Computed work function and density of states near the Fermi level of films that contain tantalum

The following table presents the work function and density of states near the Fermi level of 10 films that contain tantalum, as calculated with PBE using SIESTA. Prior to these calculations, the structures were relaxed with PBEsol.

```json
[
  {"crystal": "TaC(001)", "crystal structure": "rock salt", "film": "4.4 Å", "work function (eV)": 3.0, "DOS within 0.2 eV of the Fermi level (states/eV per atom)": 0.3},
  {"crystal": "TaWN2(11-20)", "crystal structure": "P-6m2", "film": "7.2 Å", "work function (eV)": 4.2, "DOS within 0.2 eV of the Fermi level (states/eV per atom)": 0.4},
  {"crystal": "TaW6(001)", "crystal structure": "C2/m", "film": "21.1 Å", "work function (eV)": 3.5, "DOS within 0.2 eV of the Fermi level (states/eV per atom)": 0.5},
  {"crystal": "Ta2AlGa(110)", "crystal structure": "Pmmm", "film": "11.6 Å", "work function (eV)": 4.4, "DOS within 0.2 eV of the Fermi level (states/eV per atom)": 0.5},
  {"crystal": "Ta2V3CN4(110)", "crystal structure": "I4/mmm", "film": "8.4 Å", "work function (eV)": 3.2, "DOS within 0.2 eV of the Fermi level (states/eV per atom)": 0.6},
  {"crystal": "TaGe2(0001)", "crystal structure": "P6_222", "film": "13.5 Å", "work function (eV)": 4.2, "DOS within 0.2 eV of the Fermi level (states/eV per atom)": 0.6},
  {"crystal": "TaWC(11-20)", "crystal structure": "P3m1", "film": "7.7 Å", "work function (eV)": 3.6, "DOS within 0.2 eV of the Fermi level (states/eV per atom)": 0.7},
  {"crystal": "TiTaC(11-20)", "crystal structure": "R3m", "film": "7.7 Å", "work function (eV)": 2.8, "DOS within 0.2 eV of the Fermi level (states/eV per atom)": 0.9},
  {"crystal": "TiTaAl6(010)", "crystal structure": "C2/m", "film": "3.8 Å", "work function (eV)": 3.9, "DOS within 0.2 eV of the Fermi level (states/eV per atom)": 0.9},
  {"crystal": "Ta2GeTe(010)", "crystal structure": "Imm2", "film": "3.6 Å", "work function (eV)": 4.4, "DOS within 0.2 eV of the Fermi level (states/eV per atom)": 1.0}
]
```

The values of the density of states near the Fermi level span the interval between 0.3 states/eV per atom, found for TaC(001), and 1.0 states/eV per atom, found for Ta2GeTe(010). In the present set, the work function offers no clear indication of the density of states near the Fermi level.